# Calculated defect formation energy and density of states near the Fermi level of point defects in crystals that contain niobium

This report covers 8 point defects in crystals that contain niobium. For each of them I calculated the defect formation energy and density of states near the Fermi level with PBEsol in the unnamed code, and the table gives the values.

| crystal | crystal structure | defect | defect formation energy (eV) | DOS within 0.4 eV of the Fermi level (states/eV per atom) |
|---|---|---|---|---|
| Nb2Si3C5 | Imm2 | Si vacancy (site 2 of 2), cell of 29 atoms | 2.207 | 0.3 |
| TaNbP2 | Cm | P-on-Ta antisite (site 1 of 3), cell of 36 atoms | 4.172 | 0.3 |
| TaNb2C3 | P2/m | C vacancy (site 2 of 4), cell of 23 atoms | 0.264 | 0.3 |
| Nb2VSi6 | C222 | Nb vacancy, cell of 35 atoms | 3.831 | 0.4 |
| TiNbCN | R3m | N vacancy, cell of 27 atoms | 2.042 | 0.4 |
| TaNbCN | Pmm2 | C vacancy, cell of 31 atoms | 1.669 | 0.5 |
| NbS2 | – | Nb-on-S antisite, sheet, cell of 36 atoms | 5.939 | 0.6 |
| NbNi3 | Pmmn | Ni vacancy (site 2 of 2), cell of 31 atoms | 2.018 | 0.7 |

Although the N vacancy in TiNbCN (2.042 eV) and the Ni vacancy in NbNi3 (2.018 eV) are nearly equal in defect formation energy, they differ clearly in density of states near the Fermi level, with 0.4 states/eV per atom and 0.7 states/eV per atom respectively. I see no clear relation between defect formation energy and density of states near the Fermi level in this table. The defects are neutral, and their energies are for atoms exchanged with the pure elements.